**Young's modulus, formation energy and minimum optical phonon frequency of crystals that contain tin**

For each of 9 crystals that contain tin, the table shows the Young's modulus, formation energy and minimum optical phonon frequency. These figures were computed with MACE-MPA-0, using MACE 0.3.16.

| crystal | structure | Young's modulus (GPa) | formation energy (eV/atom) | min. optical phonon at Γ (cm⁻¹) |
|---|---|---|---|---|
| Si3SnO8 | Pmmm | 382 | -2.39 | 141.65 |
| Si4Ge7Sn | Cm | 101 | 0.04 | 70.79 |
| Ba2SrSn3O9 | P-3m1 | 207 | -2.33 | -92.25 |
| YNbNi2Sn2 | R3m | 154 | -0.49 | 98.79 |
| Ge7Sn2C3 | P3m1 | 43 | 0.50 | 23.59 |
| Cu5PtSn6 | C2/m | 67 | -0.12 | 46.18 |
| HfAl2SnO6 | R3 | 172 | -2.74 | 102.60 |
| LiSn2BiO6 | P4/mmm | 175 | -1.53 | -256.30 |
| Be2GeSnAs4 | I-4 | 91 | -0.17 | 85.93 |

Crystals with a higher Young's modulus tend to have a lower formation energy. Not every crystal fits. Ba2SrSn3O9 has the higher Young's modulus (207 GPa, against 172 GPa for HfAl2SnO6) but the higher formation energy (-2.33 eV/atom, against -2.74 eV/atom). The formation energy is highest for Ge7Sn2C3, at 0.50 eV/atom, and lowest for HfAl2SnO6, at -2.74 eV/atom. The 4 crystals that contain oxygen have a mean formation energy of -2.25 eV/atom. For the others, the mean is -0.05 eV/atom. Read a negative frequency in the table as an imaginary one. Its presence means this form of the structure is not stable.